Crystals that contain antimony, computed formation energy and shear modulus

For 18 crystals that contain antimony, the formation energy and shear modulus were calculated in SevenNet 0.13.0 with SevenNet-0. The results are tabulated here.

```
crystal           structure  formation energy (eV/atom)  shear modulus (GPa)
Na4Ta3SbO12             P-1                       -2.42                   89
InNiCuSb               P2_1                       -0.09                   15
Al2SbAs                 R3m                       -0.32                   22
Al4SbAs3              P-43m                       -0.41                   26
In7Cu4Sb                R3m                        0.00                   10
Hf2Ta3CrSb2              Pm                       -0.05                   48
Mg2Sb          antifluorite                       -0.25                   10
In4Sb2AsP                Pc                       -0.14                   12
Al6SbAs4P                Cm                       -0.45                   30
Al2SbAs                Ima2                       -0.32                   22
Sc2GaSbTe5Se             Pm                       -0.78                    6
AlB4Sb4N                R3m                        0.15                   32
Al3In3SbAs3P2          P31m                       -0.32                   23
Ti2CoRuSb2              R3m                       -0.57                   28
BaSbO3                  R-3                       -2.07                   50
MnCr2Sb3              P-3m1                        0.00                   34
Ca8BiSb3O2             Amm2                       -1.62                   22
AlGa3Sb2P2             Pmm2                       -0.26                   20
```

The highest shear modulus belongs to Na4Ta3SbO12, at 89 GPa. The lowest shear modulus belongs to Sc2GaSbTe5Se, at 6 GPa. Across these crystals, the shear modulus does not follow the formation energy in any clear way. Of the listed crystals, 3 contain oxygen. Their mean shear modulus is 54 GPa, against 23 GPa for the remainder.